**Calculated maximum atomic spin moment, mean nearest-neighbour distance and density of crystals of space group Fm-3m**

Calculated values of maximum atomic spin moment, mean nearest-neighbour distance and density are reported here for 18 crystals of space group Fm-3m. All calculations used PBEsol as implemented in VASP.

```
crystal	max. spin moment of an atom (μB)	mean nearest-neighbour distance (Å)	density (g/cm³)
FeCo6Pt	2.72	2.51	11.2
MnNi6Pt	3.43	2.52	11.0
NiMoPb2O6	1.57	2.10	9.1
Ba2TaRuO6	0.74	2.17	8.2
Ba2HfRuO6	1.36	2.17	8.1
Sr2HgOsO6	1.29	2.15	7.7
Ba2TaFeO6	3.98	2.18	7.6
SrRu2SnO6	1.03	2.12	7.0
Sr2RuBiO6	1.98	2.17	6.6
Y2TiCoO6	0.74	2.03	5.9
LaAl2FeO6	3.77	2.00	5.6
K2CoAgF6	2.52	2.17	4.0
RbKMn2F6	4.46	2.27	3.9
K2MnAgF6	3.75	2.19	3.9
K2FeAgF6	4.09	2.20	3.8
Na2ReCl6	2.29	2.57	3.4
Na3CeF6	0.83	2.39	3.1
K2CrF6	1.88	2.06	3.0
```

FeCo6Pt has the highest density, at 11.2 g/cm³. K2CrF6 has the lowest, at 3.0 g/cm³. Maximum atomic spin moment and density show no consistent connection in these data. Separating the 6 crystals that contain fluorine from the others gives mean densities of 3.6 g/cm³ and 7.6 g/cm³, respectively.